SIESTA calculations at the PBEsol level gave the density of states near the Fermi level, density and mean nearest-neighbour distance of the 13 crystals that contain vanadium listed here.

```
crystal           DOS within 0.2 eV of the Fermi level (states/eV per atom)  density (g/cm³)  mean nearest-neighbour distance (Å)
VWC (Pmn2_1)                                                           0.52           11.852                                 2.04
V6GaPb (Pm-3)                                                          1.59            8.370                                 2.37
TaVSi2 (R-3m)                                                          0.78            7.775                                 2.46
VFe (CsCl type)                                                        1.26            7.687                                 2.47
VMoTe4 (P2/m)                                                          0.66            7.470                                 2.70
V3Ge (Pm-3n)                                                           1.54            7.104                                 2.43
Zr2VCN2 (Immm)                                                         0.48            6.816                                 2.20
NbV2N3 (P-6)                                                           0.28            6.566                                 1.95
Zr2V2C3N (R-3m)                                                        0.53            6.515                                 2.18
V2SeS (P-6m2)                                                          0.94            6.222                                 2.40
Ti2VC3 (Immm)                                                          0.33            5.301                                 2.11
VP (P6_3/mmc)                                                          0.98            5.047                                 2.36
MgVN2 (P6_3/mmc)                                                       0.43            4.701                                 2.07
```

The largest mean nearest-neighbour distance belongs to VMoTe4, the smallest to NbV2N3. As a rule, a higher density of states near the Fermi level goes with a larger mean nearest-neighbour distance in this table. Compare V6GaPb and VMoTe4: the density of states near the Fermi level is 1.59 states/eV per atom against 0.66 states/eV per atom, the mean nearest-neighbour distance 2.37 Å against 2.70 Å, so V6GaPb combines a higher density of states near the Fermi level with a mean nearest-neighbour distance that is smaller.